For 12 films with (010) faces we have calculated the density of states near the Fermi level and work function with PW91, and the runs were done in SIESTA 5.4.2. The results are tabulated below. These runs used structures relaxed previously with PBE.

| crystal | crystal structure | film | DOS within 0.2 eV of the Fermi level (states/eV per atom) | work function (eV) |
|---|---|---|---|---|
| TaMo4(010) | Fmmm | 9.1 Å | 0.875 | 4.26 |
| TiSi(010) | Pnma | 3.6 Å | 0.853 | 4.08 |
| ZrHfSi2(010) | P2_1/m | 5.7 Å | 0.397 | 3.55 |
| PdBi2(010) | C2/m | 8.7 Å | 0.540 | 4.11 |
| W3Si4Ge2(010) | C2/m | 6.9 Å | 0.655 | 4.27 |
| RhIrO4(010) | Cmmm | 6.4 Å | 0.673 | 6.32 |
| TiAl6W(010) | C2/m | 9.5 Å | 0.527 | 4.08 |
| CuAuSn2(010) | Imm2 | 16.0 Å | 0.451 | 4.26 |
| Zr2SiGe(010) | P2_1/m | 5.8 Å | 0.411 | 3.49 |
| TiVO4(010) | Cmmm | 13.2 Å | 0.361 | 5.47 |
| Hf5NbC6(010) | C2/m | 4.9 Å | 0.489 | 3.10 |
| ZrHfN2(010) | C2/m | 4.8 Å | 0.663 | 3.03 |

The work function is largest for RhIrO4(010) (6.32 eV) and smallest for ZrHfN2(010) (3.03 eV). Sorting by work function does not bring the density of states near the Fermi level into any recognisable order here. Taking only the 3 crystals that contain hafnium gives a mean work function of 3.23 eV. The rest of the table gives 4.48 eV.